The table below lists the calculated lattice parameter a and static permittivity of 7 crystals of space group I4_1md that contain oxygen. All values were obtained with PBEsol in VASP 6.6.1.

| crystal | a (Å) | static relative permittivity |
|---|---|---|
| ZrTiO4 | 6.6839 | 230.81 |
| HfTiO4 | 6.6576 | 141.40 |
| SnSiO4 | 6.3815 | 46.95 |
| HfGeO4 | 6.5422 | 35.75 |
| TaAlO4 | 6.4745 | 29.79 |
| SiGeO4 | 6.0960 | 12.70 |
| SiCO4 | 5.5023 | 6.15 |

At the upper end of the static permittivity column stands ZrTiO4 with 230.81. At the lower end stands SiCO4 with 6.15. When the crystals are compared pairwise, the one with the larger lattice parameter a mostly has the higher static permittivity too. Against this trend, HfGeO4 has a larger lattice parameter a than SnSiO4 (6.5422 Å versus 6.3815 Å), and still the static permittivity of HfGeO4 is lower: 35.75 against 46.95. Among the entries, 3 contain silicon. Their mean static permittivity is 21.93, compared with 109.44 for the rest.